## Computed gap between filled and empty levels and defect formation energy for point defects in crystals that contain silicon

For 11 point defects in crystals that contain silicon, the gap between filled and empty levels and defect formation energy were obtained from r2SCAN calculations in GPAW and are collected in the following table.

```json
[
  {"crystal": "Si5GeN8", "crystal structure": "Pm", "defect": "Kr interstitial, cell of 29 atoms", "gap between filled and empty levels (eV)": 4.69, "defect formation energy (eV)": 4.94},
  {"crystal": "SiGeSnN4", "crystal structure": "Pm", "defect": "Ge-on-Si antisite (site 1 of 2), cell of 28 atoms", "gap between filled and empty levels (eV)": 2.20, "defect formation energy (eV)": 2.35},
  {"crystal": "Si3GeO8", "crystal structure": "C2", "defect": "Si vacancy (site 1 of 2), cell of 23 atoms", "gap between filled and empty levels (eV)": 1.56, "defect formation energy (eV)": 15.78},
  {"crystal": "Si3As4", "crystal structure": "P-43m", "defect": "Si vacancy, cell of 27 atoms", "gap between filled and empty levels (eV)": 0.73, "defect formation energy (eV)": 1.00},
  {"crystal": "SiGe4", "crystal structure": "C2/m", "defect": "Si-on-Ge antisite (site 3 of 4), cell of 30 atoms", "gap between filled and empty levels (eV)": 0.69, "defect formation energy (eV)": 0.05},
  {"crystal": "Si14GeSn", "crystal structure": "P-42m", "defect": "Ge-on-Si antisite (site 3 of 5), cell of 32 atoms", "gap between filled and empty levels (eV)": 0.51, "defect formation energy (eV)": 0.02},
  {"crystal": "WMo2Si6", "crystal structure": "C222", "defect": "W-on-Mo antisite, cell of 36 atoms", "gap between filled and empty levels (eV)": 0.03, "defect formation energy (eV)": 0.61},
  {"crystal": "Si5Ge", "crystal structure": "Imm2", "defect": "Ge interstitial, cell of 31 atoms", "gap between filled and empty levels (eV)": 0.00, "defect formation energy (eV)": 4.47},
  {"crystal": "SrSi2", "crystal structure": "P4_132", "defect": "Sr vacancy, cell of 23 atoms", "gap between filled and empty levels (eV)": 0.00, "defect formation energy (eV)": 2.81},
  {"crystal": "Si15Ge", "crystal structure": "Amm2", "defect": "Si vacancy (site 3 of 11), cell of 31 atoms", "gap between filled and empty levels (eV)": 0.00, "defect formation energy (eV)": 3.74},
  {"crystal": "Si5Sn", "crystal structure": "P2_1/m", "defect": "Si vacancy (site 3 of 5), cell of 23 atoms", "gap between filled and empty levels (eV)": 0.00, "defect formation energy (eV)": 2.68}
]
```

Within this set, the defect formation energy and the gap between filled and empty levels appear to be unrelated.